Crystals that contain tungsten: calculated minimum direct gap, effective hole mass, effective electron mass and mean nearest-neighbour distance

Below are minimum direct gap, effective hole mass, effective electron mass and mean nearest-neighbour distance for 6 crystals that contain tungsten. All numbers come from PBE+D3(BJ) calculations run in VASP 6.6.1.

```
crystal            minimum direct gap (eV)  hole mass (mₑ)  electron mass (mₑ)  mean nearest-neighbour distance (Å)
W4TeS7 (P3m1)                        1.033             0.9                 0.5                                 2.44
W2TeS3 (Imm2)                        0.769             1.5                 0.4                                 2.46
WMo2S6 (P3m1)                        1.562             0.7                 0.6                                 2.40
W4TeS7 (Cm)                          1.482             0.8                 0.5                                 2.43
W2SeS3 (R3m)                         1.457             0.7                 0.5                                 2.43
W3MoTe2Se6 (P3m1)                    1.148             1.0                 0.5                                 2.57
```

- A larger mean nearest-neighbour distance tends to come with a larger effective hole mass in this set.
- Compare W3MoTe2Se6 with W2TeS3. The mean nearest-neighbour distance of W3MoTe2Se6 is 2.57 Å, that of W2TeS3 2.46 Å, and yet the effective hole mass of W3MoTe2Se6 (1.0 mₑ) is smaller than that of W2TeS3 (1.5 mₑ).
- Of all entries, W3MoTe2Se6 has the largest mean nearest-neighbour distance (2.57 Å) and WMo2S6 the smallest (2.40 Å).